### Calculated density and volume per atom of crystals that contain indium

Listed: density and volume per atom of 17 crystals that contain indium. All values were calculated with PET-OMAD-S in UPET.

\begin{tabular}{lrr}
\hline
crystal & density (g/cm³) & volume per atom (Å³) \\
\hline
Al3InN4 (P3m1) & 4.5 & 11.66 \\
Mg5In (P-62m) & 2.9 & 22.24 \\
In4Te2SeS (Cm) & 6.1 & 28.19 \\
ZnIn2SnO6 (P-6m2) & 6.7 & 12.67 \\
Sc7InN8 (C2/m) & 5.0 & 11.32 \\
ScZn3InO6 (R3m) & 5.5 & 12.45 \\
AlGaIn2Sb3As (Cm) & 5.3 & 30.02 \\
Zr4In5Co2 (P2/m) & 8.1 & 19.73 \\
In5Sb2P3 (I-4m2) & 5.2 & 28.81 \\
Na3Sc2InS6 (C2/m) & 3.2 & 20.08 \\
In2AsP (Ima2) & 5.2 & 26.78 \\
Sc3InN4 (Pmmm) & 5.5 & 11.51 \\
InB3P4 (P-43m) & 3.9 & 14.62 \\
TaIn3 (P4/mmm) & 10.3 & 21.26 \\
InBi2N3 (I4/mmm) & 10.2 & 15.61 \\
InPO4 (Pnma) & 4.6 & 12.50 \\
InCuSe2 (I4\_1/amd) & 7.0 & 19.85 \\
\hline
\end{tabular}

No clear relation between the density and the volume per atom is seen in this table. Densities were obtained as the mean atomic mass over the volume per atom. Masses are in u and volumes in Å³, so the ratio was multiplied by 1.6605 to give g/cm³. Of all entries, the volume per atom is largest for AlGaIn2Sb3As, at 30.02 Å³, and smallest for Sc7InN8, at 11.32 Å³.